**Crystals of space group Pmmm that contain selenium: density and lattice parameter a**

For 6 crystals of space group Pmmm that contain selenium, the table lists density and lattice parameter a as calculated at the rev-vdW-DF2 level in VASP 6.6.1. The mean atomic mass column comes from the formula alone, not from the calculations.

```
crystal,density (g/cm³),mean atomic mass (u),a (Å)
Cu2SeI2,4.99,92,3.933
Cd3SnTeSe3,6.68,103,4.183
Pb8Se7S,8.03,140,4.339
Pb2TeSe,8.09,155,4.467
Cu2SeBr2,4.65,73,3.708
Cu2SeCl2,3.97,55,3.499
```

At the top end of lattice parameter a is Pb2TeSe with 4.467 Å. At the bottom end is Cu2SeCl2 with 3.499 Å. I find that lattice parameter a and density put these crystals in identical order. The 3 crystals that contain copper have a mean lattice parameter a of 3.713 Å, against 4.330 Å for the others.